## Crystals of the Cu3Au type that contain hydrogen, calculated volume per atom and density

Calculations with PBE in the unnamed code gave the volume per atom and density shown here. The set covers 11 crystals of the Cu3Au type that contain hydrogen. The column of mean atomic mass needs no calculation. The formula fixes it.

```
crystal	mean atomic mass (u)	volume per atom (Å³)	density (g/cm³)
Bi3H	157.0	26.73	9.8
Rb3H	64.4	60.29	1.8
HgH3	50.9	9.00	9.4
PtH3	49.5	6.49	12.7
V3H	38.5	11.57	5.5
Sc3H	34.0	20.45	2.8
CdH3	28.9	8.47	5.7
GaH3	18.2	6.86	4.4
Na3H	17.5	26.29	1.1
ZnH3	17.1	6.33	4.5
CoH3	15.5	4.46	5.8
```

In most cases, where the volume per atom is larger, the mean atomic mass is higher. Na3H goes against this. Its volume per atom is larger than that of PtH3 (26.29 Å³ against 6.49 Å³). Yet its mean atomic mass is lower (17.5 u against 49.5 u). Bi3H and Na3H nearly match in volume per atom (26.73 Å³, 26.29 Å³). In mean atomic mass they are well apart (157.0 u, 17.5 u). One element changes down a group: ZnH3 6.33 Å³, CdH3 8.47 Å³, HgH3 9.00 Å³. The volume per atom rises at each step. The volume per atom spans from 4.46 Å³ for CoH3 to 60.29 Å³ for Rb3H.